Survey of maximum zone-centre phonon frequency without LO shift and volume per atom across crystals that contain hafnium

The following 19 crystals that contain hafnium were calculated with PET-OMat-S. The program was UPET. The table shows their maximum zone-centre phonon frequency without LO shift and volume per atom. Unlike the other columns, the mean atomic mass requires no calculation. The formula determines it.

```json
[
  {"crystal": "HfNbMo2C2", "structure": "P3m1", "max. phonon at Γ, no LO shift (cm⁻¹)": 624, "volume per atom (Å³)": 13.8, "mean atomic mass (u)": 81.22},
  {"crystal": "HfTi2VO8", "structure": "Cmm2", "max. phonon at Γ, no LO shift (cm⁻¹)": 770, "volume per atom (Å³)": 11.1, "mean atomic mass (u)": 37.76},
  {"crystal": "LaHf3Bi5", "structure": "P-62m", "max. phonon at Γ, no LO shift (cm⁻¹)": 151, "volume per atom (Å³)": 40.8, "mean atomic mass (u)": 191.03},
  {"crystal": "Zr5Hf2CN6", "structure": "Cm", "max. phonon at Γ, no LO shift (cm⁻¹)": 589, "volume per atom (Å³)": 12.1, "mean atomic mass (u)": 64.94},
  {"crystal": "HfTi2NbO8", "structure": "C222", "max. phonon at Γ, no LO shift (cm⁻¹)": 790, "volume per atom (Å³)": 12.9, "mean atomic mass (u)": 41.26},
  {"crystal": "KLuHf2Se6", "structure": "Amm2", "max. phonon at Γ, no LO shift (cm⁻¹)": 253, "volume per atom (Å³)": 29.1, "mean atomic mass (u)": 104.49},
  {"crystal": "HfCrCN", "structure": "R3m", "max. phonon at Γ, no LO shift (cm⁻¹)": 658, "volume per atom (Å³)": 10.6, "mean atomic mass (u)": 64.13},
  {"crystal": "HfNbW2Si4", "structure": "Pmm2", "max. phonon at Γ, no LO shift (cm⁻¹)": 409, "volume per atom (Å³)": 16.1, "mean atomic mass (u)": 93.93},
  {"crystal": "Zr2HfNbO8", "structure": "Pmm2", "max. phonon at Γ, no LO shift (cm⁻¹)": 656, "volume per atom (Å³)": 11.3, "mean atomic mass (u)": 48.49},
  {"crystal": "ZrHfO4", "structure": "C2/m", "max. phonon at Γ, no LO shift (cm⁻¹)": 753, "volume per atom (Å³)": 14.4, "mean atomic mass (u)": 55.62},
  {"crystal": "Hf2CoPt3Si4", "structure": "P-4m2", "max. phonon at Γ, no LO shift (cm⁻¹)": 544, "volume per atom (Å³)": 15.3, "mean atomic mass (u)": 111.35},
  {"crystal": "ZrHfTaN3", "structure": "P-3m1", "max. phonon at Γ, no LO shift (cm⁻¹)": 535, "volume per atom (Å³)": 11.5, "mean atomic mass (u)": 82.11},
  {"crystal": "Hf5CN4", "structure": "I4/m", "max. phonon at Γ, no LO shift (cm⁻¹)": 606, "volume per atom (Å³)": 11.9, "mean atomic mass (u)": 96.05},
  {"crystal": "Li2HfWO6", "structure": "R3", "max. phonon at Γ, no LO shift (cm⁻¹)": 864, "volume per atom (Å³)": 11.0, "mean atomic mass (u)": 47.22},
  {"crystal": "HfTiCo2Si2", "structure": "P2_1/m", "max. phonon at Γ, no LO shift (cm⁻¹)": 418, "volume per atom (Å³)": 13.8, "mean atomic mass (u)": 66.73},
  {"crystal": "HfSiC2", "structure": "P-4m2", "max. phonon at Γ, no LO shift (cm⁻¹)": 731, "volume per atom (Å³)": 13.2, "mean atomic mass (u)": 57.65},
  {"crystal": "HfTaAl3C4", "structure": "P-6m2", "max. phonon at Γ, no LO shift (cm⁻¹)": 825, "volume per atom (Å³)": 11.6, "mean atomic mass (u)": 54.27},
  {"crystal": "HfCoRuSi2", "structure": "Cmme", "max. phonon at Γ, no LO shift (cm⁻¹)": 499, "volume per atom (Å³)": 14.5, "mean atomic mass (u)": 78.93},
  {"crystal": "Y3Hf3CoHg2", "structure": "Amm2", "max. phonon at Γ, no LO shift (cm⁻¹)": 210, "volume per atom (Å³)": 23.7, "mean atomic mass (u)": 140.26}
]
```

Among these crystals, the volume per atom of LaHf3Bi5 is largest, namely 40.8 Å³. That of HfCrCN is smallest, namely 10.6 Å³. The maximum zone-centre phonon frequency without LO shift and the volume per atom tend to move in opposite directions. Where the maximum zone-centre phonon frequency without LO shift is higher, the volume per atom is mostly smaller. Compare ZrHfO4 and ZrHfTaN3. The maximum zone-centre phonon frequency without LO shift of ZrHfO4 is higher, at 753 cm⁻¹ against 535 cm⁻¹. Yet its volume per atom is larger: 14.4 Å³ against 11.5 Å³. A caution is in order. Calculations like these do not establish that each crystal can be made, and some exist only on paper.